Gap between filled and empty levels and change in volume per atom of strontium-doped crystals

For 8 strontium-doped crystals, the gap between filled and empty levels and change in volume per atom were calculated with PBEsol using the unnamed plane-wave code, and the results are given below.

| crystal | crystal structure | defect | gap between filled and empty levels (eV) | change in volume (%) |
|---|---|---|---|---|
| KNbO3 | P4mm | Sr-doped, cell of 40 atoms | 0.00 | -0.967 |
| YP5 | P2_1/m | Sr-doped, cell of 36 atoms | 0.00 | 0.613 |
| BaAgBi | P6_3/mmc | Sr-doped, cell of 24 atoms | 0.00 | -1.150 |
| LaAuPb | P6_3mc | Sr-doped, cell of 24 atoms | 0.00 | 0.223 |
| CdTe | zinc blende | Sr-doped, cell of 32 atoms | 0.74 | 2.484 |
| CdS | zinc blende | Sr-doped, cell of 32 atoms | 1.13 | 2.295 |
| CaHf2PbO6 | Imm2 | Sr-doped, cell of 40 atoms | 3.29 | 0.754 |
| CaAl2O4 | P2_1/m | Sr-doped, cell of 28 atoms | 5.00 | 1.895 |

Averaged over the 3 crystals that contain oxygen, the gap between filled and empty levels was 2.76 eV. For the remaining crystals the mean was 0.37 eV. As a tendency, the gap between filled and empty levels was larger for crystals with a larger change in volume per atom. Sr-doped CdTe and Sr-doped CaHf2PbO6 did not follow this tendency. Sr-doped CdTe had the larger change in volume per atom of the two (2.484 % against 0.754 %), but its gap between filled and empty levels of 0.74 eV was smaller than the 3.29 eV of Sr-doped CaHf2PbO6.